## Crystals of space group Pm: bulk modulus, mean nearest-neighbour distance and formation energy

Here are 8 crystals of space group Pm. The columns show bulk modulus, mean nearest-neighbour distance and formation energy. These are calculated values. The method is PET-OMat-S, and the program is UPET.

```
crystal      bulk modulus (GPa)  mean nearest-neighbour distance (Å)  formation energy (eV/atom)
AlGaTl4Sb6                35.13                                2.802                        0.06
Ni3Pd3Sn2                153.68                                2.660                       −0.29
Zr3VRuMoSi3              164.52                                2.600                       −0.75
Si5Sn3                    57.87                                2.487                        0.19
HfNiRu2Si4               160.04                                2.369                       −0.44
Ta2NbCN2                 284.01                                2.101                       −0.86
Al2Ga2SbN3                96.95                                2.023                       −0.30
Al2BAsN4                 178.37                                1.765                       −0.54
```

Among these crystals, Si5Sn3 has the highest formation energy. Ta2NbCN2 has the lowest one. The formation energy and the bulk modulus tend to move in opposite directions. A higher formation energy usually comes with a lower bulk modulus. An exception is Ni3Pd3Sn2 compared with Al2Ga2SbN3. Its formation energy is higher: −0.29 eV/atom versus −0.30 eV/atom. Its bulk modulus is higher: 153.68 GPa versus 96.95 GPa. 3 of the crystals contain nitrogen. Their mean formation energy is −0.57 eV/atom. For the others it is −0.25 eV/atom.